# Minimum direct gaps in a set of crystals of space group P4/mmm that contain oxygen

Below are 17 crystals of space group P4/mmm that contain oxygen. Their minimum direct gaps come from mBJ calculations carried out in VASP. The structures used here had first been relaxed with PBEsol. Unlike the other columns, the mean atomic mass comes directly from the formula, not from the calculations.

| crystal | mean atomic mass (u) | minimum direct gap (eV) |
|---|---|---|
| ZrHfPb2O6 | 78 | 3.6 |
| BaSrHf2O6 | 68 | 5.5 |
| Ba2YTaO6 | 64 | 3.7 |
| ZrTi2Pb3O9 | 64 | 2.3 |
| LuTaGe2O6 | 60 | 0.7 |
| Ba2ScTaO6 | 60 | 2.5 |
| Sr2HfSnO6 | 57 | 4.8 |
| ZrHfO4 | 56 | 4.7 |
| Sr3HfSn2O9 | 55 | 4.1 |
| Sr2TiPbO6 | 53 | 2.1 |
| Sr2ScTaO6 | 50 | 2.8 |
| Mg3HfSn2O9 | 42 | 3.5 |
| BaSrTi2O6 | 42 | 3.0 |
| Ca2ScTaO6 | 40 | 3.4 |
| NaYGe2O6 | 35 | 3.8 |
| SrTi2GeO6 | 35 | 3.0 |
| LiMg14BiO16 | 25 | 3.3 |

The minimum direct gap and the mean atomic mass vary here without a clear connection. BaSrHf2O6 has the largest minimum direct gap in the table, 5.5 eV, and LuTaGe2O6 the smallest, 0.7 eV. Along Ca2ScTaO6 3.4 eV, Sr2ScTaO6 2.8 eV, Ba2ScTaO6 2.5 eV, where one element is replaced by the next in its group, the minimum direct gap drops step by step. Of the crystals listed, 6 contain hafnium. Their mean minimum direct gap is 4.4 eV, compared with 2.8 eV for the others.